Computed band gaps for crystals that contain oxygen

In this section I turn to 10 crystals that contain oxygen. Their band gaps, as listed below, come from calculations with RPBE that I carried out in Quantum ESPRESSO 7.5. The atomic positions and cell shapes are those obtained by an earlier relaxation with PBE. Unlike the other columns, the mean atomic mass requires no calculation of the kind described here, since it is fixed by the formula.

```
crystal           structure  mean atomic mass (u)  band gap (eV)
Ba2NbPO6             P4/mmm                 49.45            0.0
Re2MoO9              P4/mmm                 51.03            0.0
TaBiO4                 Cmmm                 75.65            2.0
Zr2TiSiO8              Cmm2                 32.20            2.2
Lu2O3                 P-3m1                 79.59            4.3
Sr2Ta2O7              Fd-3m                 59.01            1.7
SiGeO4                   Cc                 27.45            4.3
SrRuO3     cubic perovskite                 47.34            0.0
YTaO4                P2_1/c                 55.64            3.9
TiNbIr2O8              Cmmm                 54.43            0.0
```

The band gap gives little indication of the mean atomic mass here. The two do not appear to be related in any clear way.